## A comparison of mean nearest-neighbour distance, maximum zone-centre phonon frequency without LO shift and density among crystals of space group P4/mmm

Using PBEsol calculations run in GPAW 26.7.0, the mean nearest-neighbour distance, maximum zone-centre phonon frequency without LO shift and density were determined for 19 crystals of space group P4/mmm. The results are shown below.

```
crystal     mean nearest-neighbour distance (Å)  max. phonon at Γ, no LO shift (cm⁻¹)  density (g/cm³)
Ta2IrW                                   2.7611                                188.07             18.9
NbRhIr2                                  2.7349                                206.73             16.6
NbCo2Ir                                  2.6111                                240.74             13.2
MnZn2Au                                  2.6380                                238.39             11.2
TaPbNO2                                  2.1801                                576.31             10.9
Co2NiRu                                  2.4745                                264.08             10.3
FePd                                     2.6501                                253.00             10.2
Al2PtMo                                  2.6686                                363.53              9.9
WMoSi2Ge2                                2.6258                                419.94              9.4
TiSnPb2O6                                2.1316                                741.74              8.8
NiRu2Si2Ge                               2.5004                                416.06              8.7
CdSnTe2                                  3.0587                                106.31              7.0
LiAuCl2                                  2.8099                                222.21              6.4
TiVGe2                                   2.5184                                326.60              6.3
TiNiSi2                                  2.5749                                411.03              5.4
LiTl2BiCl6                               2.7204                                260.20              4.8
YMgNO                                    2.2482                                517.14              4.8
MgGaHC                                   2.1916                                770.19              4.2
SrMgF4                                   2.2709                                420.32              4.0
```

- The maximum zone-centre phonon frequency without LO shift and the mean nearest-neighbour distance broadly move in opposite directions. Where the maximum zone-centre phonon frequency without LO shift is higher, the mean nearest-neighbour distance is usually smaller.
- Comparing WMoSi2Ge2 with Co2NiRu shows a departure from the tendency: WMoSi2Ge2 has the higher maximum zone-centre phonon frequency without LO shift (419.94 cm⁻¹ versus 264.08 cm⁻¹) but the larger mean nearest-neighbour distance (2.6258 Å versus 2.4745 Å).
- Separating the table into the 3 crystals that contain oxygen and the rest gives mean values of the maximum zone-centre phonon frequency without LO shift of 611.73 cm⁻¹ and 319.21 cm⁻¹ respectively.

It should be kept in mind that such calculations say nothing about whether each of these crystals can be made. Some are known only on paper.